The following table gives calculated values of ionisation energy, mean nearest-neighbour distance and electron affinity for 9 single layers that contain selenium. All values were obtained with PBEsol+D3 in SIESTA.

```
crystal,ionisation energy (eV),mean nearest-neighbour distance (Å),electron affinity (eV)
HgPbSe2,6.022,2.71,5.4
SnSe2,6.110,2.74,5.3
Bi2Se3,5.996,2.90,5.0
ZnBi2Se4,5.617,2.77,4.7
Sb2Se3,5.214,2.74,4.4
In3Se2S,6.080,2.59,4.2
Al2SeS,5.987,2.39,4.0
GaSe,5.778,2.45,3.5
AlGa5Te5Se,4.988,2.53,3.5
```

The table shows a broad tendency for the mean nearest-neighbour distance to follow the electron affinity: where the electron affinity is larger, the mean nearest-neighbour distance is usually larger too. One departure concerns HgPbSe2 and ZnBi2Se4. With an electron affinity of 5.4 eV, HgPbSe2 exceeds ZnBi2Se4 (4.7 eV), while its mean nearest-neighbour distance, at 2.71 Å, is smaller than that of ZnBi2Se4, at 2.77 Å.